Below are 14 crystals that contain aluminium with their mean nearest-neighbour distance and band gap, as calculated in SIESTA with AM05. Unlike the other columns, the mean atomic mass needs no calculation beyond the formula.

| crystal | structure | mean nearest-neighbour distance (Å) | band gap (eV) | mean atomic mass (u) |
|---|---|---|---|---|
| AlAgPtRu | F-43m | 2.67 | 0.00 | 107.75 |
| Zr3Al | P6_3/mmc | 3.00 | 0.00 | 75.16 |
| Al10NiMo | P312 | 2.72 | 0.00 | 35.37 |
| Al2Cu | P4/mmm | 2.49 | 0.00 | 39.17 |
| TiAlMo2 | P4/mmm | 2.63 | 0.00 | 66.69 |
| Al3GaSb2As2 | Pm | 2.54 | 0.15 | 68.00 |
| Al2In3N5 | I-4m2 | 2.04 | 0.59 | 46.85 |
| Al4C3 | R-3m | 1.97 | 1.15 | 20.57 |
| Sc2AlInN4 | Cm | 2.16 | 1.22 | 35.97 |
| AlGa5P6 | P3m1 | 2.37 | 1.40 | 46.79 |
| AlIn2P3 | Imm2 | 2.44 | 1.44 | 58.26 |
| AlGaIn2O6 | R3 | 1.98 | 1.94 | 42.23 |
| ScAl2N3 | P3m1 | 1.93 | 2.88 | 23.49 |
| Y2ScAlO6 | P-6m2 | 2.01 | 3.15 | 34.57 |

There is a rough trend that the band gap is smaller where the mean nearest-neighbour distance is larger. AlIn2P3 and Al2In3N5 do not follow this. The mean nearest-neighbour distance of AlIn2P3 is larger (2.44 Å versus 2.04 Å), but its band gap of 1.44 eV is larger than the 0.59 eV of Al2In3N5. The same happens with AlGa5P6 and Al4C3. Of the two, AlGa5P6 has the larger mean nearest-neighbour distance (2.37 Å vs. 1.97 Å), while its band gap (1.40 eV) is larger than that of Al4C3 (1.15 eV).